### Crystals of space group P3m1 that contain oxygen: density, formation energy and volume per atom

The table lists 12 crystals of space group P3m1 that contain oxygen together with their density, formation energy and volume per atom, calculated with SevenNet-0 in SevenNet 0.13.0. Unlike the other columns, the mean atomic mass is obtained from the formula and not from calculation.

```
crystal      density (g/cm³)  mean atomic mass (u)  formation energy (eV/atom)  volume per atom (Å³)
Ce2LuYO6                 7.4                 64.01                       −3.43                14.403
SrCeO3                   5.8                 55.15                       −3.15                15.722
SrLiLaTi3O9              4.8                 34.74                       −3.10                12.116
ZrHfSiO6                 7.2                 43.75                       −2.79                10.116
Si3GeO8                  2.2                 23.74                       −2.50                18.186
ScInO3                   5.6                 41.55                       −2.47                12.320
ZrHfTiPb3O9              8.4                 72.21                       −2.46                14.197
Si3CO8                   2.0                 18.69                       −2.24                15.408
MgZn7O8                  5.1                 38.12                       −1.62                12.387
MgCdSn2O4                5.3                 54.77                       −1.34                17.132
Zn3SnO4                  5.7                 47.36                       −1.32                13.898
Ga2CO                    5.5                 41.86                       −0.47                12.744
```

For the crystals in the table, the volume per atom does not follow the density in any evident way. Density is determined by the mean atomic mass and the volume per atom, as their quotient. In units of u and Å³, the quotient times 1.6605 is the density in g/cm³. The volume per atom ranges from 10.116 Å³ for ZrHfSiO6 to 18.186 Å³ for Si3GeO8.

It should be kept in mind that these calculations say nothing about whether all of the crystals can be made. Several of them exist only on paper.